## Maximum gap near the Fermi level and maximum atomic spin moment of zinc vacancies

The table below lists the maximum gap near the Fermi level and maximum atomic spin moment of 10 zinc vacancies, all calculated with HSE06 in VASP. Before these calculations, the crystal structures were relaxed with PBE.

```
crystal     crystal structure                                                                                       defect  max. gap near the Fermi level (eV)  max. spin moment of an atom (μB)
Zn2Al3GaO8               R-3m                                                                 Zn vacancy, cell of 27 atoms                               3.614                             0.493
MgZn3O4                  P3m1                                                   Zn vacancy (site 2 of 3), cell of 31 atoms                               1.882                             0.487
MgZn4CdO6                  Cm                                                   Zn vacancy (site 2 of 4), cell of 23 atoms                               1.320                             0.471
ZnCdO2                   P3m1                                                   Zn vacancy (site 2 of 2), cell of 31 atoms                               0.707                             0.471
ZnSiO3                   Imm2                                                                 Zn vacancy, cell of 29 atoms                               3.432                             0.431
ZnAl2O4                spinel                                                                 Zn vacancy, cell of 27 atoms                               3.794                             0.422
Zn3CdO4                  P3m1                                                   Zn vacancy (site 1 of 3), cell of 31 atoms                               1.155                             0.413
Mg3ZnO4                 P-42m                          Zn vacancy, −1% biaxial strain in the (001) plane, cell of 31 atoms                               3.048                             0.385
MgZnO2                   P3m1                                                                 Zn vacancy, cell of 35 atoms                               2.610                             0.379
Zn2SeS                   P3m1  Zn vacancy (next to 1 S and 3 Se), −3% biaxial strain in the (0001) plane, cell of 35 atoms                               1.953                             0.294
```

In this table, maximum gap near the Fermi level and maximum atomic spin moment show no clear relation to each other. A mean maximum gap near the Fermi level of 1.061 eV applies to the 3 crystals that contain cadmium, against 2.905 eV for all other entries.